## Table of net spin moment per atom and work function for films with (101) faces

The 6 films with (101) faces in this table are compared by net spin moment per atom and work function. The calculations used PBE and were run in CP2K. All calculations used structures previously relaxed with PBEsol.

| crystal | crystal structure | film | net moment per atom (μB) | work function (eV) |
|---|---|---|---|---|
| BaMn2P2(101) | I4/mmm | 7.2 Å | 0.88 | 3.9 |
| LaCo2P2(101) | I4/mmm | 7.1 Å | 0.00 | 4.2 |
| Al2Fe3Ni5(101) | – | 10 Å, Al at the surface | 0.98 | 4.6 |
| Fe2B(101) | I4/mcm | 6.4 Å | 1.43 | 3.9 |
| SrCo2P2(101) | I4/mmm | 3.5 Å | 0.35 | 4.5 |
| MnSn2(101) | I4/mcm | 6.2 Å | 0.91 | 4.3 |

The table shows no clear relation between net spin moment per atom and work function.